Calculated maximum atomic spin moment, mean nearest-neighbour distance and density of crystals that contain iron

The table lists the maximum atomic spin moment, mean nearest-neighbour distance and density of 18 crystals that contain iron, calculated with PBEsol in VASP. The mean atomic mass is not a calculated result but follows directly from the chemical formula.

\begin{tabular}{lrrrrr}
\hline
crystal & structure & max. spin moment of an atom (μB) & mean nearest-neighbour distance (Å) & density (g/cm³) & mean atomic mass (u) \\
\hline
YFe2Ge2 & I4/mmm & 0.6 & 2.462 & 7.4 & 69.17 \\
Fe3NiB4 & Pmn2\_1 & 1.1 & 1.947 & 7.3 & 33.68 \\
Fe3CoB4 & C222 & 1.4 & 1.949 & 7.2 & 33.71 \\
MnFeB & P4/nbm & 1.4 & 2.098 & 7.9 & 40.53 \\
Fe4B3 & C2/c & 1.7 & 1.948 & 7.3 & 36.54 \\
Ta4Fe2IrOs & R-3m & 1.7 & 2.683 & 16.7 & 152.24 \\
YHfFe4 & F-43m & 1.8 & 2.609 & 9.5 & 81.80 \\
PrFeNi4 & P-6m2 & 2.1 & 2.472 & 9.0 & 71.92 \\
Hf2FePt3 & R-3m & 2.2 & 2.661 & 17.2 & 166.34 \\
FeNi2 & I4/mmm & 2.5 & 2.464 & 9.0 & 57.74 \\
MnFe2CuGe2 & P3m1 & 2.6 & 2.389 & 8.7 & 62.57 \\
Fe4CoNiPt2 & Pmmm & 2.7 & 2.490 & 12.5 & 91.40 \\
Mn2Fe3Ni7 & Fmmm & 2.7 & 2.464 & 8.8 & 57.36 \\
Fe3Pd5 & Pm & 3.0 & 2.573 & 10.7 & 87.45 \\
FeNi2Pd & P4/mmm & 3.0 & 2.550 & 9.8 & 69.91 \\
FeCoO2 & R-3m & 3.6 & 2.102 & 6.6 & 36.69 \\
Sr2FeMoO6 & Fm-3m & 3.7 & 2.105 & 5.8 & 42.30 \\
GdFe2Si2 & I4/mmm & 6.8 & 2.410 & 7.4 & 65.02 \\
\hline
\end{tabular}

The density ranges from 5.8 g/cm³ for Sr2FeMoO6 to 17.2 g/cm³ for Hf2FePt3. Crystals with a larger mean nearest-neighbour distance tend to have a higher density as well. An exception to this tendency is Sr2FeMoO6: its mean nearest-neighbour distance is larger than that of Fe3NiB4 (2.105 Å against 1.947 Å), yet its density is lower (5.8 g/cm³ against 7.3 g/cm³). Although the mean nearest-neighbour distance is almost equal for YFe2Ge2 and Fe4CoNiPt2, at 2.462 Å and 2.490 Å, the density differs markedly: 7.4 g/cm³ for YFe2Ge2 against 12.5 g/cm³ for Fe4CoNiPt2.